Computed density of states near the Fermi level and work function, single layers

The table below lists the density of states near the Fermi level and work function of 9 single layers, which we calculate with PBE in Quantum ESPRESSO 7.5. All structures come from a prior relaxation with PBE+D3(BJ).

| crystal | DOS within 0.2 eV of the Fermi level (states/eV per atom) | work function (eV) |
|---|---|---|
| Bi3N4 | 0.626 | 6.27 |
| TaMoS4 | 0.442 | 5.92 |
| VS2 | 0.778 | 5.46 |
| TaSe2 | 0.801 | 5.35 |
| NbSbSe4 | 0.210 | 5.28 |
| NbSe2 | 0.700 | 4.91 |
| YCl | 1.584 | 4.76 |
| TiTe2 | 0.486 | 4.74 |
| ReWS4 | 0.483 | 4.37 |

Across the table, density of states near the Fermi level and work function vary without a clear pattern between them. Bi3N4 shows the largest work function in the table, at 6.27 eV, while ReWS4 has the smallest, at 4.37 eV.